These 18 crystals that contain yttrium are listed with their bulk modulus, volume per atom and shear modulus, which we calculated with MACE-MPA-0 in MACE.

| crystal | structure | bulk modulus (GPa) | volume per atom (Å³) | shear modulus (GPa) |
|---|---|---|---|---|
| GdYAl2O6 | R32 | 192.54 | 10.454 | 104.3 |
| YSc2AlN4 | P4/mmm | 181.56 | 11.914 | 122.7 |
| YAl2GaN4 | Pm | 150.22 | 12.685 | 55.7 |
| YGaIn2N4 | I4/mmm | 159.71 | 12.770 | 85.0 |
| YScIn2N4 | P2/m | 141.95 | 13.075 | 80.0 |
| YScInN3 | P2/m | 165.55 | 13.160 | 99.7 |
| YScN2 | P4/mmm | 183.63 | 13.289 | 142.6 |
| LuY3O6 | Cm | 148.27 | 13.573 | 42.5 |
| YCo4Ni | Cmmm | 148.30 | 13.861 | 63.3 |
| YNbMn2O6 | Cc | 101.98 | 14.214 | 23.7 |
| CeYO3 | P3m1 | 119.34 | 14.672 | 35.1 |
| YTaCu2Si4 | P4mm | 127.94 | 15.843 | 68.9 |
| YGa2 | P6/mmm | 73.68 | 21.156 | 52.6 |
| Y4S5O | P2_12_12 | 71.36 | 22.557 | 22.5 |
| Y2S3 | Pbcn | 70.83 | 24.511 | 24.8 |
| Y2AsPO8 | I-42d | 70.87 | 26.610 | 13.9 |
| Sr2YInSe5 | Cmc2_1 | 35.16 | 28.440 | 20.1 |
| Y2PBrCl2 | Pmmm | 50.81 | 28.573 | 27.2 |

The volume per atom spans from GdYAl2O6, at 10.454 Å³, to Y2PBrCl2, at 28.573 Å³. On the whole, the crystals with a higher bulk modulus are the ones with a smaller volume per atom. Compare YScN2 and YAl2GaN4. The bulk modulus of YScN2 is higher (183.63 GPa against 150.22 GPa), but its volume per atom is larger (13.289 Å³ against 12.685 Å³). Averaged over the 3 crystals that contain aluminium, the volume per atom is 11.684 Å³, against 18.420 Å³ for the rest. Whether all of these crystals can be made is not something these calculations show. Some exist only on paper so far.